### Table of density of states near the Fermi level and Fermi velocity: crystals of space group R-3m

Quantum ESPRESSO calculations with LDA gave the density of states near the Fermi level and Fermi velocity of the 10 crystals of space group R-3m set out in the table. The geometries used here come from an earlier relaxation with rev-vdW-DF2. No calculation was needed for the mean atomic mass, which is fixed by the formula.

```
crystal  DOS within 0.2 eV of the Fermi level (states/eV per atom)  mean atomic mass (u)  mean Fermi velocity (×10⁵ m/s)
Ge                                                           0.409                  72.6                            7.27
NiTe                                                         0.585                  93.1                            5.86
TaGe                                                         0.736                 126.8                            4.93
GePb                                                         0.463                 139.9                            9.72
PdTe                                                         0.534                 117.0                            7.38
Ba2N                                                         0.676                  96.2                            2.77
Ca2N                                                         0.308                  31.4                            4.50
WS2                                                          0.345                  82.7                            4.52
Sr2N                                                         0.335                  63.1                            4.52
PtTe                                                         0.494                 161.3                            7.64
```

There is a general tendency in the table for a higher density of states near the Fermi level to go with a higher mean atomic mass, although it does not hold for every pair. Compare NiTe and GePb. Although NiTe has the higher density of states near the Fermi level (0.585 states/eV per atom, with 0.463 states/eV per atom for GePb), its mean atomic mass is lower, at 93.1 u against 139.9 u.